### Density of states near the Fermi level, volume per atom and band gap for a set of crystals that contain selenium

The following 9 crystals that contain selenium were calculated with PBE in VASP, and the table gives their density of states near the Fermi level, volume per atom and band gap.

| crystal | structure | DOS within 0.2 eV of the Fermi level (states/eV per atom) | volume per atom (Å³) | band gap (eV) |
|---|---|---|---|---|
| MgSnSe2 | P4/mmm | 0.1 | 24.75 | 0.00 |
| Ti2P4Se | P-6m2 | 0.6 | 22.93 | 0.00 |
| CdNiAu3Se4 | P-43m | 0.7 | 25.18 | 0.00 |
| Zn4Te2SeS | P4/mmm | 0.3 | 21.27 | 0.00 |
| AlAuSe2 | P3m1 | 0.2 | 27.01 | 0.00 |
| BaNiSeO | Cmcm | 0.7 | 20.52 | 0.00 |
| In4Se2SI | Cm | 0.5 | 32.66 | 0.00 |
| Mn2Zn2Te3Se | P3m1 | 0.4 | 23.15 | 0.00 |
| BaSrFeBiSe6 | F-43m | 0.9 | 28.65 | 0.00 |

Of the crystals listed, In4Se2SI has the largest volume per atom, at 32.66 Å³, and BaNiSeO the smallest, at 20.52 Å³. No clear relation between the density of states near the Fermi level and the volume per atom is apparent in this table.